**Calculated effective electron mass and minimum direct gap of crystals that contain zinc**

These are calculated values, not measured ones: effective electron mass and minimum direct gap for 10 crystals that contain zinc, computed with PBEsol+D3(BJ) using SIESTA.

```
crystal     structure  electron mass (mₑ)  minimum direct gap (eV)
Zn3Pb3Te5S       P3m1               0.465                    1.215
ZnS          wurtzite               0.180                    2.542
BaZnC2O6         R-3m               0.671                    3.156
Zn3Cd3Te5S       P3m1               0.099                    0.581
Mg5ZnO6          Cmmm               0.319                    3.933
Zn2CdHgS4        P3m1               0.122                    0.800
Mg2ZnCdO4        P3m1               0.223                    0.903
Mg3ZnO4         Pm-3m               0.275                    3.500
ZnHgS2             Cm               0.094                    0.711
Zn7Se3S4          R3m               0.145                    1.682
```

- There is a tendency for the minimum direct gap to be larger where the effective electron mass is larger.
- Zn3Pb3Te5S has a larger effective electron mass than ZnS (0.465 mₑ vs. 0.180 mₑ), yet the minimum direct gap of Zn3Pb3Te5S is smaller: 1.215 eV vs. 2.542 eV.
- BaZnC2O6 and Mg5ZnO6 are another exception: BaZnC2O6 has the larger effective electron mass (0.671 mₑ against 0.319 mₑ), yet its minimum direct gap is smaller, at 3.156 eV compared with 3.933 eV for Mg5ZnO6.
- BaZnC2O6 has the largest effective electron mass in the table at 0.671 mₑ, and ZnHgS2 the smallest effective electron mass at 0.094 mₑ.
- Averaged over the 6 entries that contain sulfur, the effective electron mass is 0.184 mₑ. The remaining crystals average 0.372 mₑ.